The table lists shear modulus, elastic constant C44 and bulk modulus for 13 crystals that contain copper, calculated with PET-OMat-S in UPET. Mean atomic mass is not a calculated result. It follows from the formula.

| crystal | mean atomic mass (u) | shear modulus (GPa) | C44 (GPa) | bulk modulus (GPa) |
|---|---|---|---|---|
| Cu7Ir (P4/mmm) | 80 | 52 | 89.9 | 161 |
| TiTaCu2 (P4/mmm) | 89 | 40 | 78.6 | 156 |
| AlGaCo2Cu2Ru2 (P4mm) | 68 | 62 | 123.1 | 173 |
| CoCu2PbSe4 (I-42m) | 89 | 12 | 16.4 | 55 |
| Cu2AgRh (P3m1) | 84 | 49 | 36.5 | 145 |
| InCuSn (half-Heusler) | 99 | 19 | 16.2 | 63 |
| Co3Cu (P4/mmm) | 60 | 80 | 123.5 | 171 |
| InCuAuBi (P3m1) | 146 | 18 | 24.8 | 70 |
| CoCu2AuSn4 (P3m1) | 107 | 28 | 39.9 | 84 |
| Ti2AlCu (P4mm) | 47 | 55 | 93.5 | 115 |
| TiCdCu2S4 (I-42m) | 52 | 19 | 23.5 | 72 |
| Cu5SeS4 (R3m) | 52 | 13 | 13.5 | 81 |
| CuAuSnBi (P3m1) | 147 | 15 | 18.2 | 70 |

Crystals with a higher elastic constant C44 mostly have a higher shear modulus, with some exceptions. CuAuSnBi and InCuSn go against this: CuAuSnBi has the higher elastic constant C44 (18.2 GPa against 16.2 GPa) but the lower shear modulus (15 GPa against 19 GPa). Of all entries, Co3Cu has the highest elastic constant C44, 123.5 GPa, and Cu5SeS4 the lowest elastic constant C44, 13.5 GPa.